## Calculated densities of states at the Fermi level of crystals of three elements

This section reports densities of states at the Fermi level of 9 crystals of three elements, computed with r2SCAN+rVV10 in VASP. Geometry relaxation had been carried out with PBE+D3(BJ) and was not repeated here. The mean atomic mass is not a calculated quantity. It follows directly from the chemical formula.

| crystal | structure | DOS at the Fermi level (states/eV per atom) | mean atomic mass (u) |
|---|---|---|---|
| Au2IF | Amm2 | 0.482 | 134.96 |
| HfTeSe | C2/m | 0.062 | 128.35 |
| HfPtTe4 | P2/m | 0.276 | 147.33 |
| Re2TeSe3 | P3m1 | 0.659 | 122.82 |
| ReTeSe | R3m | 0.791 | 130.93 |
| TiSeS | P-3m1 | 0.173 | 52.97 |
| PtSnSe4 | C2/m | 0.067 | 104.95 |
| NbTeSe | R3m | 0.875 | 99.83 |
| VSeS | P-3m1 | 0.143 | 53.99 |

Sorting the crystals by mean atomic mass gives no systematic ordering of the density of states at the Fermi level. NbTeSe has the highest density of states at the Fermi level in this set (0.875 states/eV per atom). The lowest value is that of HfTeSe (0.062 states/eV per atom).